For 10 crystals of three elements, we calculated the minimum direct gaps with PBE in CP2K 2026.2, and the results are collected below. Structures were not relaxed in these runs but taken from a prior relaxation with PBEsol. No calculation is needed for the mean atomic mass, which is fixed by the chemical formula.

| crystal | structure | minimum direct gap (eV) | mean atomic mass (u) |
|---|---|---|---|
| Sc3Al5N8 | Pm | 3.54 | 23.86 |
| HfGe2N4 | Cc | 1.60 | 54.25 |
| Pb5SeS4 | R-3m | 0.30 | 124.32 |
| WSnO5 | Pmm2 | 0.71 | 54.65 |
| AlInS3 | R3c | 1.73 | 47.60 |
| TiGeO4 | Pmmm | 1.37 | 30.75 |
| Rb2K3Cl5 | C2/m | 5.30 | 46.55 |
| Si3SnO8 | Cmmm | 3.21 | 27.58 |
| Al5InN6 | C2/m | 3.30 | 27.81 |
| Al2SbAs | F-43m | 0.50 | 62.66 |

On the whole, crystals with a higher mean atomic mass have a smaller minimum direct gap, though the trend is not strict. This does not hold for Rb2K3Cl5 and Si3SnO8. The mean atomic mass of Rb2K3Cl5 is higher (46.55 u against 27.58 u), but its minimum direct gap of 5.30 eV is larger than the 3.21 eV of Si3SnO8. In this set, Pb5SeS4 has the smallest minimum direct gap, at 0.30 eV, and Rb2K3Cl5 the largest minimum direct gap, at 5.30 eV.